### Crystals that contain oxygen: volume per atom and effective electron mass

The table below lists the volume per atom and effective electron mass of 17 crystals that contain oxygen, calculated with LDA in CP2K.

| crystal | structure | volume per atom (Å³) | electron mass (mₑ) |
|---|---|---|---|
| TiO2 | Fd-3m | 23.6 | 0.874 |
| ZrSO | P-4m2 | 18.0 | 1.044 |
| Si3SnO8 | Cmmm | 8.6 | 0.379 |
| TiPb3O6 | P4/mmm | 13.0 | 0.234 |
| SnO | Cmce | 16.8 | 0.259 |
| In2CdO4 | spinel | 13.7 | 0.157 |
| Ti2N2O | Cmc2_1 | 15.8 | 0.899 |
| AlInCu2O4 | C2/m | 11.5 | 0.523 |
| ScInGe2O7 | C2 | 12.3 | 0.387 |
| GeO2 | P2_13 | 14.9 | 0.464 |
| Ge3PbO8 | C2/m | 10.0 | 0.185 |
| Na2TiMoO6 | R3 | 10.9 | 0.826 |
| ScAlCu2O4 | P-3m1 | 10.9 | 0.607 |
| PbSbAsO6 | P-31c | 13.3 | 0.359 |
| MgScGaO4 | R3m | 11.0 | 0.415 |
| ZrO2 | P2_1/c | 11.3 | 1.337 |
| NaCoO2 | R-3m | 8.9 | 1.041 |

Of the crystals in the table, ZrO2 has the largest effective electron mass (1.337 mₑ) and In2CdO4 the smallest effective electron mass (0.157 mₑ). Knowing the volume per atom of a crystal in this table tells us little about its effective electron mass.